## Crystals that contain cadmium, computed mean nearest-neighbour distance and density

For 7 crystals that contain cadmium, the mean nearest-neighbour distance and density were calculated in Quantum ESPRESSO with WC. The results are tabulated here. The mean atomic mass requires no calculation beyond the formula.

```
crystal               mean atomic mass (u)  mean nearest-neighbour distance (Å)  density (g/cm³)
Cd4Te2SeS (P3m1)                     102.0                                 2.65            5.612
Cd2SiGeAs4 (I-4)                      78.2                                 2.45            5.299
MgIn4CdO8 (F-43m)                     51.7                                 2.13            6.449
LiCdP (half-Heusler)                  50.1                                 2.62            4.503
Zn3CdO4 (Amm2)                        46.6                                 1.98            5.771
Zn3CdO4 (P3m1)                        46.6                                 1.99            6.038
MgAl4CdO8 (F-43m)                     26.6                                 1.95            4.375
```

Of all entries, MgIn4CdO8 shows the highest density (6.449 g/cm³) and MgAl4CdO8 the lowest density (4.375 g/cm³). No clear relation between the density and the mean atomic mass is seen in this table.